### Point defects in crystals that contain iodine compared by maximum shift of a host atom, defect formation energy and outward shift of the neighbours

This entry covers 7 point defects in crystals that contain iodine. Their maximum shift of a host atom, defect formation energy and outward shift of the neighbours were calculated with PBE+D3(BJ), using Quantum ESPRESSO 7.5.

```
crystal    crystal structure                                               defect  max. shift of a host atom (Å)  defect formation energy (eV)  mean outward shift of neighbours (Å)
ZnI2O6                    P3            I vacancy (site 2 of 2), cell of 26 atoms                           0.77                           7.2                                  0.40
Pb2I3Cl                 P3m1            I vacancy (site 4 of 6), cell of 35 atoms                           0.29                           2.7                                 -0.27
Pb2I3Br                 P3m1  Pb vacancy (next to 3 Br and 3 I), cell of 23 atoms                           0.22                           3.8                                 -0.01
SnPbI2Br2                R3m    Br-on-I antisite (next to 3 Sn), cell of 24 atoms                           0.06                          -0.2                                 -0.04
CdPbI4                  P3m1            I vacancy (site 1 of 4), cell of 23 atoms                           0.29                           2.6                                 -0.22
LaIBr                  P-6m2                          I vacancy, cell of 23 atoms                           0.04                           3.6                                  0.00
PbI2                  P6_3mc            I vacancy (site 3 of 4), cell of 35 atoms                           0.28                           1.3                                 -0.27
```

The defect formation energy is highest for the I vacancy in ZnI2O6, with 7.2 eV. It is lowest for the Br-on-I antisite in SnPbI2Br2, with -0.2 eV. Crystals with a larger outward shift of the neighbours mostly have a higher defect formation energy as well. The tendency has exceptions. The Br-on-I antisite in SnPbI2Br2 has a larger outward shift of the neighbours than the I vacancy in Pb2I3Cl, at -0.04 Å against -0.27 Å. Yet its defect formation energy is lower, at -0.2 eV against 2.7 eV.